The values in the table below are the volume per atom and density of 13 crystals of three elements, calculated with SevenNet-0+D3(BJ) using SevenNet. I included the mean atomic mass, though it comes from the formula alone and not from the calculations.

```
crystal,structure,volume per atom (Å³),mean atomic mass (u),density (g/cm³)
HfPdGe,half-Heusler,18.61,119,10.636
YTaO4,P2/c,12.41,56,7.444
Ga2CoO4,spinel,10.64,37,5.847
Ge2SiN4,Imma,9.48,33,5.742
Li6Hf2O7,C2/c,10.17,34,5.561
Zn3BeSe4,R3m,21.27,65,5.085
SbAsI6,R3,39.27,120,5.064
YCuO2,R-3m,15.41,46,4.970
LiNbO3,R-3c,10.87,30,4.515
Mg3ZnO4,R-3m,9.47,25,4.435
BaTiS3,P6_3/mmc,22.30,56,4.189
Zn3BeS4,R3m,18.12,42,3.818
Li2Ge2O5,Ccc2,12.69,27,3.476
```

- The largest volume per atom belongs to SbAsI6 and the smallest volume per atom belongs to Mg3ZnO4, with values of 39.27 Å³ and 9.47 Å³.
- The volume per atom follows the mean atomic mass fairly well, in the sense that crystals whose mean atomic mass is higher mostly have a larger volume per atom too.
- An example that does not follow the pattern is Ga2CoO4, whose mean atomic mass of 37 u exceeds the 27 u of Li2Ge2O5, while the volume per atom of Ga2CoO4 (10.64 Å³) is smaller than that of Li2Ge2O5 (12.69 Å³).
- The 7 crystals that contain oxygen have a mean volume per atom of 11.67 Å³, while the others average 21.51 Å³.